For 12 crystals that contain indium, we collect here the volumes per atom as obtained from PBE+D3(BJ) calculations carried out in VASP 6.6.1. The mean atomic mass simply reflects the formula of each crystal and is not a calculated result.

| crystal | volume per atom (Å³) | mean atomic mass (u) |
|---|---|---|
| InBPN (P-6m2) | 17.02 | 43 |
| NaInCl4 (P3m1) | 24.33 | 47 |
| NbInP2Cl2 (P2/m) | 22.01 | 57 |
| InBSbN (P-6m2) | 19.17 | 65 |
| Ga2In2SeS3 (P3m1) | 24.52 | 68 |
| InCuBr4 (C2/m) | 26.79 | 83 |
| In4TeSeS2 (R3m) | 29.03 | 91 |
| InSb3Te2Se4 (R3m) | 27.50 | 105 |
| In4Sb3As (P-43m) | 33.37 | 112 |
| InAgSn (half-Heusler) | 25.81 | 114 |
| InSb3Te4Se2 (Cm) | 29.53 | 115 |
| InSn (C2/m) | 26.44 | 117 |

In most cases, a crystal with a larger volume per atom than another also has a higher mean atomic mass. An example of an exception is provided by In4TeSeS2 and InAgSn. The volume per atom is larger for In4TeSeS2 (29.03 Å³) than for InAgSn (25.81 Å³), but the mean atomic mass is lower for In4TeSeS2, at 91 u against 114 u. The largest volume per atom in the table belongs to In4Sb3As (33.37 Å³), and the smallest to InBPN (17.02 Å³). Although the volume per atom of InCuBr4 (26.79 Å³) is close to that of InSn (26.44 Å³), the mean atomic mass is quite different: 83 u for InCuBr4 against 117 u for InSn. If we separate the 3 crystals that contain tellurium from the rest, their mean volume per atom is 28.69 Å³, against 24.38 Å³ for the others.